This entry records calculated elastic constant C12, longitudinal speed of sound and estimated Vickers hardness for 9 crystals of space group P-43m. All values were obtained with r2SCAN+rVV10 as implemented in VASP.

```
crystal   C12 (GPa)  longitudinal speed of sound (km/s)  estimated Vickers hardness (GPa)
GaIn3N4      139.09                                6.00                                 9
Si5C3        104.71                               10.89                                20
In4AsN3       93.10                                4.97                                 6
Si5Ge3        58.73                                7.04                                10
GaIn3P4       57.39                                5.23                                 6
In4AsP3       53.56                                4.72                                 5
SiGe7         50.85                                5.59                                 9
GaIn3As4      48.23                                4.37                                 5
GaIn3Sb4      35.74                                3.72                                 4
```

Of the crystals in the table, Si5C3 has the highest longitudinal speed of sound (10.89 km/s) and GaIn3Sb4 the lowest (3.72 km/s). Crystals with a higher longitudinal speed of sound tend to have a higher estimated Vickers hardness as well. The mean longitudinal speed of sound is 4.83 km/s among the 6 crystals that contain indium and 7.84 km/s among those that do not.